Table of density and density of states near the Fermi level for crystals that contain copper

We calculate the density and density of states near the Fermi level of 14 crystals that contain copper with PBE+D3(BJ) in Quantum ESPRESSO, and the table below gives the results.

| crystal | structure | density (g/cm³) | DOS within 0.2 eV of the Fermi level (states/eV per atom) |
|---|---|---|---|
| GaCuSeS | P-6m2 | 4.7 | 0.4 |
| CuSbSe2 | P4mm | 6.3 | 0.2 |
| CuSe | zinc blende | 6.0 | 0.8 |
| Al2CuS4 | R3m | 3.2 | 0.2 |
| Al2Cu | I4/mcm | 4.6 | 0.3 |
| CuCl2 | R-3m | 3.8 | 1.1 |
| CuSbI2Cl2 | P3m1 | 5.1 | 0.6 |
| CuCl2 | P4/mmm | 3.0 | 0.5 |
| CuTe | Pmmn | 7.5 | 0.4 |
| CuSe | NiAs type | 7.2 | 0.6 |
| CuSbSe2 | Immm | 5.3 | 0.2 |
| AlCuTe2 | Amm2 | 6.0 | 0.2 |
| MgCuO2 | P4/mmm | 4.9 | 0.2 |
| In2CuBi2 | I4mm | 9.6 | 0.5 |

No clear tendency connects density and density of states near the Fermi level in the table. The density is highest for In2CuBi2, at 9.6 g/cm³, and lowest for CuCl2 (P4/mmm), at 3.0 g/cm³. Averaged over the 3 crystals that contain chlorine, the density is 4.0 g/cm³, against 5.9 g/cm³ for the remaining crystals.